We collect here the elastic constant C11, density of states near the Fermi level and bulk modulus of 10 crystals that contain platinum. PBE calculations in VASP provide every value.

| crystal | C11 (GPa) | DOS within 0.2 eV of the Fermi level (states/eV per atom) | bulk modulus (GPa) |
|---|---|---|---|
| Li2CdPt (F-43m) | 68 | 0.315 | 66.3 |
| Li2InPt (F-43m) | 82 | 0.363 | 72.8 |
| HfPtRuSi2 (I-4m2) | 303 | 0.365 | 199.0 |
| ZrPtRuSi2 (I-4m2) | 310 | 0.385 | 193.1 |
| MnPtSi (half-Heusler) | 164 | 0.427 | 139.5 |
| AlPt3 (Cu3Au type) | 319 | 0.699 | 225.7 |
| InPt3 (Cu3Au type) | 257 | 0.778 | 197.0 |
| CuPt3 (Cu3Au type) | 294 | 0.857 | 223.8 |
| NiPtRu2 (P4mm) | 501 | 1.254 | 256.7 |
| PtIrMo6 (Pm-3) | 492 | 1.270 | 273.5 |

The bulk modulus ranges from 66.3 GPa for Li2CdPt to 273.5 GPa for PtIrMo6. A higher bulk modulus usually goes with a higher elastic constant C11, although the trend is not strict. Compare CuPt3 with ZrPtRuSi2: the bulk modulus of CuPt3, 223.8 GPa, exceeds that of ZrPtRuSi2, 193.1 GPa, yet the elastic constant C11 of CuPt3, 294 GPa, is lower than the 310 GPa of ZrPtRuSi2.